**Volume per atom and formation energy for crystals that contain carbon**

The table lists the volume per atom and formation energy of 10 crystals that contain carbon, calculated with PBEsol in VASP 6.6.1. Mean atomic mass is taken from the formula, not from the calculations.

```
crystal     structure  volume per atom (Å³)  mean atomic mass (u)  formation energy (eV/atom)
Ti5C2N3        I4/mmm                   9.5                 30.54                       -1.56
Ti4Nb2C3N3         Pm                  10.0                 37.94                       -1.27
Ta3Nb3C2N4      P-3m1                  10.7                 75.13                       -0.96
V2PC         P6_3/mmc                  10.8                 36.22                       -0.80
LiAgCO3            Cc                  11.1                 29.14                       -1.35
HfSi5C6          P3m1                  11.2                 32.58                       -0.16
HfTa2C3          Cmmm                  11.3                 96.07                       -0.81
AlAg2BC2        P-6m2                  11.9                 46.26                        0.79
Nb3Mo3C4         P4mm                  12.0                 61.46                       -0.34
NbW2C3       P6_3/mmc                  12.2                 82.77                       -0.07
```

Range of the volume per atom: from 9.5 Å³ for Ti5C2N3 to 12.2 Å³ for NbW2C3. Where the volume per atom is larger, the formation energy is usually higher too. LiAgCO3 runs against this: its volume per atom is larger than that of Ta3Nb3C2N4 (11.1 Å³ against 10.7 Å³), yet its formation energy is lower (-1.35 eV/atom against -0.96 eV/atom). Averaged over the 3 crystals that contain nitrogen, the volume per atom is 10.1 Å³. Averaged over the others, it is 11.5 Å³. For AlAg2BC2 and Nb3Mo3C4 the volume per atom agrees closely (11.9 Å³, 12.0 Å³), while the formation energy differs clearly (0.79 eV/atom, -0.34 eV/atom).